Maximum atomic spin moment, density of states near the Fermi level and degree of spin polarisation near the Fermi level of crystals that contain boron

We use GPAW with PBE to calculate the maximum atomic spin moment, density of states near the Fermi level and degree of spin polarisation near the Fermi level of 8 crystals that contain boron. The table shows the results. For the geometry, we rely on a prior relaxation with PBEsol. We obtain the mean atomic mass from the formula, not from the calculations.

| crystal | max. spin moment of an atom (μB) | DOS within 0.2 eV of the Fermi level (states/eV per atom) | degree of spin polarisation (%) | mean atomic mass (u) |
|---|---|---|---|---|
| MnCuB8 (C2/m) | 0.529 | 0.28 | 3.43 | 20.5 |
| FeNiB2 (Amm2) | 1.014 | 0.43 | 8.55 | 34.0 |
| VMnAl2B2 (Amm2) | 0.830 | 0.43 | 31.56 | 30.2 |
| Fe3CoB4 (Pm) | 1.219 | 0.69 | 73.74 | 33.7 |
| FeB (Pnma) | 1.185 | 0.77 | 76.04 | 33.3 |
| CoNiB (Fmmm) | 0.655 | 0.80 | 19.87 | 42.8 |
| FeNiB (Fmmm) | 1.603 | 0.83 | 6.56 | 41.8 |
| CoNiB (Ima2) | 0.434 | 1.02 | 35.92 | 42.8 |

CoNiB (Ima2) has the highest density of states near the Fermi level in the table (1.02 states/eV per atom), and MnCuB8 has the lowest density of states near the Fermi level (0.28 states/eV per atom). As a rule, the table shows a higher density of states near the Fermi level for crystals whose mean atomic mass is higher. Compared with FeB, FeNiB2 goes against the trend. It has a higher mean atomic mass, 34.0 u instead of 33.3 u, and still its density of states near the Fermi level of 0.43 states/eV per atom is lower than the 0.77 states/eV per atom of FeB. Averaged over the 3 crystals that contain cobalt, the density of states near the Fermi level is 0.84 states/eV per atom. For the remaining crystals, the mean is 0.55 states/eV per atom.